We begin with a table of 9 arsenic-doped crystals that contain tin, giving the substitution energy and density of states near the Fermi level of each as calculated with LDA in the program CP2K.

```
crystal     crystal structure                                                             defect  substitution energy (eV)  DOS within 0.4 eV of the Fermi level (states/eV per atom)
Ge2Sn3                   R-3m                                         As-doped, cell of 30 atoms                     0.243                                                        0.2
SiGe3Sn2                 P3m1                                         As-doped, cell of 24 atoms                     0.235                                                        0.1
Si2GeSn                  P3m1                                         As-doped, cell of 32 atoms                     0.156                                                        0.1
SiGeSn2                  P3m1                                         As-doped, cell of 32 atoms                     0.098                                                        0.2
GeSn                     P3m1                                         As-doped, cell of 24 atoms                     0.225                                                        0.2
Si2Ge5Sn                 P3m1                                         As-doped, cell of 32 atoms                     0.316                                                        0.1
MoSnSe4                 P-6m2                                         As-doped, cell of 24 atoms                     0.896                                                        0.3
Ge4Sn                     R3m                                         As-doped, cell of 30 atoms                     0.328                                                        0.1
Si3Ge2SnC2               Pmm2  As-doped, +3% biaxial strain in the (001) plane, cell of 32 atoms                    -0.234                                                        0.2
```

Looking down the substitution energy column, the values run from -0.234 eV for As-doped Si3Ge2SnC2 up to 0.896 eV for As-doped MoSnSe4. The substitution energy does not follow the density of states near the Fermi level in any obvious way here. The 5 crystals that contain silicon have a mean substitution energy of 0.114 eV, while the others average 0.423 eV. All defects are taken as neutral, with energies referred to atoms exchanged with the pure elements.